**Aluminium-doped crystals that contain iron: maximum atomic spin moment, density of states near the Fermi level and substitution energy**

This table brings together 8 aluminium-doped crystals that contain iron and reports their maximum atomic spin moment, density of states near the Fermi level and substitution energy, which we compute with PBEsol in VASP 6.6.1.

| crystal | crystal structure | defect | max. spin moment of an atom (μB) | DOS within 0.4 eV of the Fermi level (states/eV per atom) | substitution energy (eV) |
|---|---|---|---|---|---|
| Fe3Sn | P6_3/mmc | Al-doped, cell of 24 atoms | 2.19 | 0.76 | -0.628 |
| FeCoNi | Imm2 | Al-doped, cell of 27 atoms | 2.49 | 1.14 | -1.128 |
| Fe2CoNi5 | Pmmm | Al-doped, cell of 32 atoms | 2.75 | 0.81 | -1.320 |
| Fe2Ni | Immm | Al-doped, cell of 27 atoms | 2.53 | 1.05 | -0.816 |
| FeCoNiPt | Pmmm | Al-doped, cell of 32 atoms | 2.85 | 0.82 | -1.501 |
| Fe2CoNi2 | I4/mmm | Al-doped, cell of 25 atoms | 2.43 | 1.10 | -1.299 |
| FeCo2Ge | Heusler | Al-doped, cell of 32 atoms | 2.78 | 1.07 | -0.819 |
| Fe | bcc | Al-doped, cell of 32 atoms | 2.15 | 0.93 | -0.787 |

Knowing the density of states near the Fermi level of a crystal here tells little about its substitution energy. The density of states near the Fermi level ranges from 0.76 states/eV per atom for Al-doped Fe3Sn to 1.14 states/eV per atom for Al-doped FeCoNi.

All defects here are neutral. Their energies assume that atoms are exchanged with the pure elements.